# Volume per atom and density of crystals of space group P4/mmm that contain sulfur

The table below lists the volume per atom and density of 16 crystals of space group P4/mmm that contain sulfur, calculated with PBE in GPAW 26.7.0. The column with the mean atomic mass is derived from the formula, not from the calculated results. These results say nothing about whether all the crystals can be produced. Some of them are purely hypothetical.

```
crystal	mean atomic mass (u)	volume per atom (Å³)	density (g/cm³)
Pb2SeS	131.36	28.52	7.649
TlBiSeS	131.10	27.49	7.918
SnPbSeS	109.24	27.39	6.622
Sn2SeS	87.11	26.36	5.487
AlTlSeS	85.60	23.07	6.161
Ba2ZrHfS6	73.67	25.43	4.810
LiBiS2	70.01	21.86	5.318
Ge2SeS	64.07	21.35	4.982
Ti2SnPbS6	61.40	21.56	4.728
RbCu4S3	54.48	18.65	4.851
Ca2ZnCdS4	48.27	21.28	3.766
K4SeS	44.57	36.34	2.036
SrCoSO2	42.12	14.64	4.777
Mg2SeS	39.91	19.38	3.420
MoS2O9	25.34	11.73	3.588
Li4SeS	23.13	16.89	2.274
```

In terms of volume per atom, K4SeS comes out on top with 36.34 Å³, and MoS2O9 at the bottom with 11.73 Å³. Where a crystal has a higher mean atomic mass than another, its volume per atom is in most cases larger as well. Exceptions exist, such as AlTlSeS compared with K4SeS. The mean atomic mass of AlTlSeS (85.60 u) is higher than that of K4SeS (44.57 u), but its volume per atom (23.07 Å³) is smaller than 36.34 Å³. A steady increase in volume per atom is seen when one element is replaced by the next one down its group: Ge2SeS 21.35 Å³, Sn2SeS 26.36 Å³, Pb2SeS 28.52 Å³. A mean volume per atom of 25.20 Å³ is obtained for the 9 crystals that contain selenium, compared with 19.31 Å³ for the others.